## Formation energy, lattice parameter a and band gap of crystals of space group F-43m that contain oxygen

The formation energy, lattice parameter a and band gap below are computed values. We got them with r2SCAN in VASP 6.6.1, for 12 crystals of space group F-43m that contain oxygen. Everything is calculated except the mean atomic mass. That one you read off the formula.

```
crystal     mean atomic mass (u)  formation energy (eV/atom)   a (Å)  band gap (eV)
BaSrZrNbO6                  50.5                       -3.37  8.2472            0.0
BaSrScTaO6                  54.7                       -3.51  8.1921            3.6
BaSrNbAlO6                  44.1                       -3.31  7.8852            3.5
ZnCr4CoO8                   32.9                       -2.19  8.3524            1.8
MgCr4CoO8                   29.9                       -2.38  8.3570            1.8
NaLaHfPbO6                  64.4                       -2.57  8.2657            3.3
SiPbO4                      49.9                       -1.62  8.3701            1.3
BaSrTiSnO6                  48.8                       -2.98  8.0598            3.5
NaSrHfNbO6                  47.8                       -3.25  8.0626            3.0
KNaTaNbO6                   43.2                       -2.86  7.9453            2.3
NaNbSnBiO6                  54.0                       -1.74  8.3038            0.0
CsSrNbWO6                   59.3                       -2.60  8.1059            0.0
```

Now compare the formation energy with the lattice parameter a. A higher formation energy mostly comes with a larger lattice parameter a. Here's an exception. The formation energy of KNaTaNbO6, -2.86 eV/atom, is higher than the -3.37 eV/atom of BaSrZrNbO6. Even so, the lattice parameter a of KNaTaNbO6 is smaller: 7.9453 Å, where BaSrZrNbO6 has 8.2472 Å. One more case is BaSrTiSnO6 against BaSrScTaO6. The formation energy goes -2.98 eV/atom for BaSrTiSnO6 and -3.51 eV/atom for BaSrScTaO6. The lattice parameter a goes 8.0598 Å for BaSrTiSnO6 and 8.1921 Å for BaSrScTaO6. So BaSrTiSnO6 has the higher formation energy, but its lattice parameter a is smaller. Split the table. The 6 crystals that contain niobium have a mean lattice parameter a of 8.0917 Å. The others have 8.2662 Å.